We calculated the mean nearest-neighbour distances for 10 crystals that contain tellurium with LDA in SIESTA, and the results are listed below. The mean atomic mass is worked out from the formula, not from the calculations.

```
crystal            mean atomic mass (u)  mean nearest-neighbour distance (Å)
Pb2TeSe (R-3m)                    155.2                               3.0938
Re4Te7Se (P3m1)                   143.1                               2.6616
Hg2TeS (Pmmn)                     140.2                               2.7344
NaBiTe2 (P4/mmm)                  121.8                               3.0755
ZrTe2 (CdI2 type)                 115.5                               2.8695
Sn5Te3Se2 (R-3m)                  113.4                               3.0574
Mg2Hg2Te3S (Pmm2)                 108.1                               2.6236
ZrHfTe2S2 (Pm)                     98.2                               2.6180
NbW2MoTe3S5 (Pm)                   91.6                               2.4891
MoTeS (P6_3mc)                     85.2                               2.5104
```

The largest mean nearest-neighbour distance belongs to Pb2TeSe (3.0938 Å), and the smallest to NbW2MoTe3S5 (2.4891 Å). Crystals with a larger mean nearest-neighbour distance mostly have a higher mean atomic mass as well. The trend is not followed by Sn5Te3Se2 and Re4Te7Se. The mean nearest-neighbour distance of Sn5Te3Se2 is larger (3.0574 Å, against 2.6616 Å for Re4Te7Se), while the mean atomic mass of Sn5Te3Se2, at 113.4 u, is lower than the 143.1 u of Re4Te7Se. Pb2TeSe and NaBiTe2 are close in mean nearest-neighbour distance, 3.0938 Å against 3.0755 Å, yet they differ clearly in mean atomic mass, 155.2 u against 121.8 u.